### Work function, density of states near the Fermi level, surface energy and band gap in films that contain magnesium

Below you find the work function, density of states near the Fermi level, surface energy and band gap of 6 films that contain magnesium. None of these values were measured. They were calculated with LDA in Quantum ESPRESSO 7.5.

| crystal | crystal structure | film | work function (eV) | DOS within 0.2 eV of the Fermi level (states/eV per atom) | surface energy (J/m²) | band gap (eV) |
|---|---|---|---|---|---|---|
| MgCuO2(001) | I4_1/amd | 4.5 Å | 5.02 | 0.32 | 0.6 | 0.00 |
| Mg3Sn(0001) | P6_3/mmc | 12.8 Å | 3.76 | 0.40 | 0.6 | 0.00 |
| Mg2Sn(10-10) | P-62m | 19.4 Å | 3.84 | 0.44 | 0.6 | 0.00 |
| LiMg2Sn(010) | Cm | 6.5 Å | 3.68 | 0.52 | 0.7 | 0.00 |
| LaMgSi(110) | I4_1md | 6.1 Å | 3.68 | 0.86 | 1.1 | 0.00 |
| SrMgScCd(110) | P4mm | 7.8 Å | 3.29 | 1.24 | 0.8 | 0.00 |

A pattern appears when we sort by surface energy. As the surface energy becomes higher, the density of states near the Fermi level mostly becomes higher. Some crystals may break the pattern. Take LaMgSi(110) and SrMgScCd(110) as a counterexample. Their surface energy values are 1.1 J/m² and 0.8 J/m². Their density of states near the Fermi level values are 0.86 states/eV per atom and 1.24 states/eV per atom. So LaMgSi(110) has the higher surface energy, but its density of states near the Fermi level is lower.